Refractive index at 193 nm, median optical transition energy and extinction coefficient at 589 nm of crystals that contain phosphorus

This table covers 11 crystals that contain phosphorus. For each, the refractive index at 193 nm, median optical transition energy and extinction coefficient at 589 nm were computed with r2SCAN (shifted to the G0W0@r2SCAN gap). VASP 6.6.1 was used. It cannot be concluded from calculations of this kind that every crystal listed can be made. Some of them exist only on paper.

| crystal | refractive index at 193 nm | median optical transition energy (eV) | extinction coefficient at 589 nm |
|---|---|---|---|
| MgGeP2 (I-42d) | 2.0 | 5.237 | 0.0 |
| BeGeP2 (I-42d) | 2.2 | 5.498 | 0.0 |
| MgBeGe2P4 (I-4) | 2.1 | 5.384 | 0.0 |
| Mg3BeGe4P8 (C2) | 2.2 | 5.367 | 0.0 |
| MgBe3Ge4P8 (C2) | 2.2 | 5.404 | 0.0 |
| AlGa4In3P8 (Pm) | 2.1 | 5.328 | 0.0 |
| MgP4 (P2_1/c) | 2.7 | 5.503 | 0.1 |
| Mg2AsP7 (P1) | 2.6 | 5.327 | 0.1 |
| Sc2In2P3F3 (C2) | 1.5 | 4.497 | 0.2 |
| MgAs2P2 (P2_1/c) | 2.2 | 4.873 | 0.2 |
| MgAs3P (Pc) | 1.9 | 4.582 | 0.4 |

On the whole, the refractive index at 193 nm is higher in crystals whose median optical transition energy is higher. The trend is not without exceptions. MgBeGe2P4 is an exception. Its median optical transition energy is higher than that of Mg2AsP7 (5.384 eV against 5.327 eV). Yet its refractive index at 193 nm, 2.1, is lower than that of Mg2AsP7, 2.6. A close pair in median optical transition energy is formed by BeGeP2 and MgP4, with 5.498 eV and 5.503 eV. In refractive index at 193 nm they are clearly apart: 2.2 and 2.7. Of these crystals, 8 contain magnesium. Their mean refractive index at 193 nm is 2.2. For the others, it is 1.9.